**Calculated minimum direct gap and effective electron mass of crystals that contain bismuth**

Using VASP 6.6.1, I obtained the minimum direct gap and effective electron mass of 8 crystals that contain bismuth at the r2SCAN level. These calculated values are listed in the table. All calculations start from structures that I relaxed previously with LDA.

<table>
<tr><th>crystal</th><th>structure</th><th>minimum direct gap (eV)</th><th>electron mass (mₑ)</th></tr>
<tr><td>LaScAlBiO6</td><td>R3</td><td>3.4</td><td>0.48</td></tr>
<tr><td>LuAl2BiO6</td><td>P4/mmm</td><td>3.4</td><td>0.36</td></tr>
<tr><td>Ca2TaBiO6</td><td>I4/m</td><td>2.8</td><td>0.67</td></tr>
<tr><td>LaSc2BiO6</td><td>P-3m1</td><td>2.6</td><td>0.53</td></tr>
<tr><td>BiSeCl</td><td>Pnma</td><td>2.1</td><td>0.33</td></tr>
<tr><td>BiSeBr</td><td>Pnma</td><td>2.0</td><td>0.30</td></tr>
<tr><td>BiSeI</td><td>Pnma</td><td>1.8</td><td>0.28</td></tr>
<tr><td>YGaBiN3</td><td>P3m1</td><td>0.8</td><td>0.18</td></tr>
</table>

Crystals with a larger effective electron mass tend to have a larger minimum direct gap as well, although the trend is not strict. I find a departure from this tendency in LaSc2BiO6 and LuAl2BiO6. The effective electron mass is 0.53 mₑ for LaSc2BiO6 and 0.36 mₑ for LuAl2BiO6, so it is larger for LaSc2BiO6, yet the minimum direct gap of LaSc2BiO6, 2.6 eV, is smaller than the 3.4 eV of LuAl2BiO6. The mean minimum direct gap is 3.0 eV among the 4 crystals that contain oxygen and 1.7 eV among those that do not.